**Point defects in crystals that contain selenium: calculated density of states near the Fermi level and distance to the site's neighbours**

We consider 16 point defects in crystals that contain selenium. Their density of states near the Fermi level and distance to the site's neighbours were calculated at the PBE level with CP2K and are listed in the table.

```
crystal   crystal structure                                             defect  DOS within 0.4 eV of the Fermi level (states/eV per atom)  mean distance to neighbours (Å)
ZrHfSeC                 R3m  14.3% P, −2.4% biaxial strain in the (0001) plane                                                       0.29                            2.723
NiAsSe                P2_13                          N-doped, cell of 24 atoms                                                       0.51                            2.184
AgSnSe2                R-3m                                             25% Pb                                                       0.33                            2.992
TaMoSe4                   –                                    16.7% Bi, sheet                                                       0.43                            2.856
PtSe2                     –                                     7.14% P, sheet                                                       0.18                            2.359
NbSbSe4                   –                                    16.7% Pb, sheet                                                       0.29                            3.003
TiSn2Se6                  –                   I-doped, sheet, cell of 27 atoms                                                       0.23                            3.204
Cu3SbSe4              I-42m                         Ge-doped, cell of 32 atoms                                                       0.46                            2.490
TaSe2                     –                                    7.14% Cl, sheet                                                       0.60                            2.594
OsSe2                  Pa-3                         Br-doped, cell of 24 atoms                                                       0.12                            2.621
HfTaSe4                   –                                    12.5% Bi, sheet                                                       0.39                            3.015
NbSeS                     –                                    8.33% Br, sheet                                                       0.61                            2.750
Zr2SeC                 R-3m                          W-doped, cell of 28 atoms                                                       0.35                            2.142
PtTeSe                 P3m1                         Sb-doped, cell of 27 atoms                                                       0.33                            2.902
PdSe2                  Pa-3                         Bi-doped, cell of 24 atoms                                                       0.57                            2.759
Cu2SeO                P-4m2                                            12.5% F                                                       0.42                            2.194
```

The values of the density of states near the Fermi level span a range between Br-doped OsSe2, at 0.12 states/eV per atom, and NbSeS with 8.33% Br, at 0.61 states/eV per atom. No systematic connection between the density of states near the Fermi level and the distance to the site's neighbours is apparent in these results.